**Calculated density, formation energy and mean nearest-neighbour distance of crystals that contain phosphorus**

For 12 crystals that contain phosphorus, the density, formation energy and mean nearest-neighbour distance below were calculated with rev-vdW-DF2 using VASP.

| crystal | density (g/cm³) | formation energy (eV/atom) | mean nearest-neighbour distance (Å) |
|---|---|---|---|
| Mo6As5P (P-62m) | 8.53 | -0.293 | 2.512 |
| Mo3AsP2 (P-62c) | 7.81 | -0.510 | 2.473 |
| NbPb3PO8 (R3m) | 7.45 | -2.036 | 1.868 |
| CoNiPI (P3m1) | 5.90 | -0.046 | 2.233 |
| BSbAsP (R3m) | 5.30 | -0.010 | 2.153 |
| NiGeP2Se6 (C2) | 4.78 | -0.113 | 2.325 |
| Cu2PBr (P-6m2) | 4.77 | 0.088 | 2.313 |
| CoAs2PCl2 (C2) | 4.00 | -0.215 | 2.254 |
| VP2S6 (R3) | 2.72 | -0.481 | 2.088 |
| ScB5P6 (Amm2) | 2.43 | 0.162 | 1.908 |
| AlB3P2N2 (P-6m2) | 2.31 | -0.129 | 1.767 |
| B2PN (Amm2) | 2.26 | -0.292 | 1.560 |

The largest mean nearest-neighbour distance belongs to Mo6As5P (2.512 Å), the smallest mean nearest-neighbour distance to B2PN (1.560 Å). The mean nearest-neighbour distance mostly follows the density, being larger in crystals whose density is higher. The tendency fails for NbPb3PO8 compared with CoAs2PCl2: density 7.45 g/cm³ against 4.00 g/cm³, yet mean nearest-neighbour distance 1.868 Å against 2.254 Å, so its mean nearest-neighbour distance is smaller despite its higher density. Such calculations leave open whether all of these crystals can be made, and some have never existed beyond paper.